## Formation energy, net spin moment per atom and mean nearest-neighbour distance of crystals that contain vanadium: calculated values

Calculations with HSE06 in the unnamed plane-wave code provided the formation energy, net spin moment per atom and mean nearest-neighbour distance of the 12 crystals that contain vanadium collected in the following table. The mean atomic mass requires no calculation of the crystal, since it is fixed by the chemical formula.

```
crystal  structure  mean atomic mass (u)  formation energy (eV/atom)  net moment per atom (μB)  mean nearest-neighbour distance (Å)
VAu3        P4/mmm                160.46                      -0.234                     0.000                                2.819
VPt      CsCl type                123.01                      -0.581                     1.456                                2.715
Hf3VCo4      Im-3m                102.77                      -0.489                     0.675                                2.719
V6AlSn        Pm-3                 56.42                      -0.173                     0.344                                2.324
VSnO4       Pmn2_1                 38.94                      -2.024                     0.167                                1.923
NbVO4       Pmn2_1                 34.64                      -2.668                     0.333                                1.889
TiVO4         Pnc2                 27.13                      -2.858                     0.167                                1.868
MgVO2         C2/m                 26.81                      -2.653                     0.000                                2.091
MgVN2         P3m1                 25.82                      -0.886                     0.250                                2.000
MgVO3         Cmcm                 24.65                      -2.787                     0.200                                1.817
Mg2VO3        C2/m                 24.59                      -2.701                     0.000                                2.090
Mg4VO5        I4/m                 22.82                      -2.727                     0.300                                2.087
```

The largest mean nearest-neighbour distance in the table belongs to VAu3, with 2.819 Å. The smallest mean nearest-neighbour distance is that of MgVO3, with 1.817 Å. A higher formation energy is, for the most part, accompanied by a larger mean nearest-neighbour distance. One deviation concerns VSnO4 and Mg2VO3. The formation energy is higher for VSnO4, at -2.024 eV/atom against -2.701 eV/atom, but the mean nearest-neighbour distance of VSnO4, 1.923 Å, is smaller than that of Mg2VO3, 2.090 Å. In the comparison of V6AlSn with Hf3VCo4, the expected relation is again not observed: V6AlSn shows the higher formation energy (-0.173 eV/atom versus -0.489 eV/atom), and yet its mean nearest-neighbour distance of 2.324 Å is smaller than the value of 2.719 Å for Hf3VCo4.